### Computed values for crystals of four elements: minimum direct gaps

The minimum direct gaps of 13 crystals of four elements are shown below. They were computed with GPAW 26.7.0 at the r2SCAN+D3(BJ) level. All structures were first relaxed with PBEsol. The values were then calculated on these structures. The mean atomic mass is not a calculated result. It follows from the chemical formula.

| crystal | structure | mean atomic mass (u) | minimum direct gap (eV) |
|---|---|---|---|
| Ga3SbAsP | Cm | 72.8 | 0.888 |
| Zn2Be2Te3S | Cm | 70.5 | 1.753 |
| Ga4SbAsP2 | Pmm2 | 67.2 | 0.833 |
| ZnAg2SnS4 | I-42m | 66.0 | 0.564 |
| AlInAsP | Pmm2 | 61.9 | 1.601 |
| Al2In2AsP3 | Pm | 56.4 | 1.430 |
| K2HgCl2F2 | I4/mmm | 55.4 | 4.022 |
| AlGaInP3 | P3m1 | 50.7 | 1.554 |
| AlGa2AsP2 | P3m1 | 50.5 | 1.992 |
| Al6SbAs3P2 | Cm | 47.5 | 1.413 |
| Al2Ga2AsP3 | Fmm2 | 45.2 | 1.919 |
| Al3GaAs2N2 | P-4m2 | 41.1 | 1.065 |
| Al2Ga2AsN3 | Fmm2 | 38.8 | 1.212 |

The mean atomic mass does not follow the minimum direct gap in any clear way here.